**Films with (10-10) faces: electron affinity, ionisation energy, minimum direct gap and mean nearest-neighbour distance**

Listed are 14 films with (10-10) faces with their electron affinity, ionisation energy, minimum direct gap and mean nearest-neighbour distance, as calculated with PBEsol in GPAW.

```
crystal	crystal structure	film	electron affinity (eV)	ionisation energy (eV)	minimum direct gap (eV)	mean nearest-neighbour distance (Å)
AlP(10-10)	wurtzite	13.4 Å	4.1	5.70	1.82	2.3359
BN(10-10)	–	9 Å, B at the surface	2.7	6.41	4.62	1.4969
InSb(10-10)	–	12 Å, Sb at the surface	4.0	4.58	0.58	2.7922
AlAs(10-10)	wurtzite	6.9 Å	3.9	5.43	1.66	2.4111
AlN(10-10)	wurtzite	5.4 Å	3.2	5.75	2.70	1.8008
ZnHgSe2(10-10)	P6_3mc	10.8 Å	4.8	5.32	0.54	2.4658
Li3P(10-10)	P6_3/mmc	3.6 Å	2.2	3.07	0.87	2.2766
CdPb2SeS2(10-10)	P-3m1	10.7 Å	4.4	4.97	0.79	2.7071
ZnTe(10-10)	wurtzite	11.1 Å	3.5	5.16	1.69	2.5763
ZnSe(10-10)	–	10 Å, Se at the surface	4.0	5.65	1.70	2.3897
GaF3(10-10)	R-3c	7.2 Å	6.0	9.56	3.58	1.8445
InP(10-10)	wurtzite	3.6 Å	3.6	5.30	1.75	2.4834
InAs(10-10)	wurtzite	3.7 Å	3.7	5.07	1.41	2.5968
Zn2TeO(10-10)	–	7 Å, O at the surface	4.4	5.42	1.07	2.1355
```

Mean nearest-neighbour distance and ionisation energy tend to move in opposite directions, a larger mean nearest-neighbour distance mostly going with a lower ionisation energy. InP(10-10) departs from this: its mean nearest-neighbour distance is larger than that of Li3P(10-10) (2.4834 Å against 2.2766 Å), yet its ionisation energy is higher (5.30 eV against 3.07 eV). Among these crystals the mean nearest-neighbour distance is largest for InSb(10-10) (2.7922 Å) and smallest for BN(10-10) (1.4969 Å).